# Table of density of states near the Fermi level, maximum shift of a host atom and defect formation energy for carbon interstitials

For 13 carbon interstitials, the density of states near the Fermi level, maximum shift of a host atom and defect formation energy were calculated with PBEsol using the unnamed code and are given below.

\begin{tabular}{lrrrrr}
\hline
crystal & crystal structure & defect & DOS within 0.4 eV of the Fermi level (states/eV per atom) & max. shift of a host atom (Å) & defect formation energy (eV) \\
\hline
ZrTiH2 & Pmmm & C interstitial, cell of 33 atoms & 0.526 & 0.14 & -0.583 \\
V15Ru & Pm-3m & C interstitial, cell of 33 atoms & 1.245 & 0.44 & -0.731 \\
Zr2W2C3 & R3m & C interstitial, cell of 29 atoms & 0.352 & 0.12 & 0.222 \\
HfTaNbC3 & I4mm & C interstitial, cell of 31 atoms & 0.283 & 0.35 & 4.282 \\
Si4GeSn2C5 & Cm & C interstitial, cell of 37 atoms & 0.110 & 0.65 & 3.655 \\
TaC & rock salt & C interstitial, cell of 33 atoms & 0.292 & 0.34 & 6.818 \\
NiSi2 & I4/mcm & C interstitial, +0.8\% biaxial strain in the (001) plane, cell of 25 atoms & 0.312 & 0.36 & 2.044 \\
CaMgSi2Ge2 & R3m & C interstitial, cell of 25 atoms & 0.183 & 0.70 & 1.894 \\
LiMnAs & P4/nmm & C interstitial, cell of 25 atoms & 0.319 & 0.31 & 1.835 \\
Sc3AuRu2 & P4/mmm & C interstitial, cell of 25 atoms & 0.480 & 0.21 & 0.788 \\
Al3In & I4/mmm & C interstitial, cell of 37 atoms & 0.437 & 0.39 & 0.989 \\
WMoN2 & P3m1 & C interstitial, cell of 33 atoms & 0.383 & 0.25 & 7.453 \\
ThZn4 & I4/mmm & C interstitial, −1.5\% biaxial strain in the (001) plane, cell of 26 atoms & 0.484 & 0.23 & 1.538 \\
\hline
\end{tabular}

As a tendency, the defect formation energy is lower for the crystals with a higher density of states near the Fermi level. The tendency fails for the C interstitial in WMoN2 and the C interstitial in CaMgSi2Ge2. Although the C interstitial in WMoN2 has the higher density of states near the Fermi level, 0.383 states/eV per atom against 0.183 states/eV per atom, its defect formation energy of 7.453 eV is higher than the 1.894 eV of the C interstitial in CaMgSi2Ge2. Of the crystals listed, the C interstitial in WMoN2 has the highest defect formation energy (7.453 eV) and the C interstitial in V15Ru the lowest (−0.731 eV).